### Crystals that contain gallium: birefringence and minimum direct gap

Listed below are 9 crystals that contain gallium with their birefringence and minimum direct gap, each worked out in the unnamed plane-wave code with r2SCAN+D3(BJ)-ATM. These results do not show whether each crystal can be made. Some of them exist only on paper so far.

| crystal | structure | birefringence, extraordinary less ordinary index | minimum direct gap (eV) |
|---|---|---|---|
| YV2GaO8 | I-4 | -0.183 | 2.279 |
| AlGaCu2O4 | R-3m | -0.337 | 2.685 |
| AlGaSe5 | I-4 | -0.670 | 2.091 |
| GaP | zinc blende | 0.000 | 2.454 |
| ZnGa2O4 | spinel | 0.000 | 3.457 |
| Al2GaInN4 | I-4 | -0.016 | 2.593 |
| Sr2NbGaO6 | Fm-3m | 0.000 | 3.828 |
| CaGaAsO | P6_3mc | -0.566 | 2.279 |
| GaCuO2 | R-3m | -0.313 | 2.227 |

If you sort the crystals by birefringence, the minimum direct gap generally climbs along with it, if not at every single step. YV2GaO8 goes against this: its birefringence is higher than that of AlGaCu2O4 (-0.183 against -0.337), yet its minimum direct gap is smaller (2.279 eV against 2.685 eV).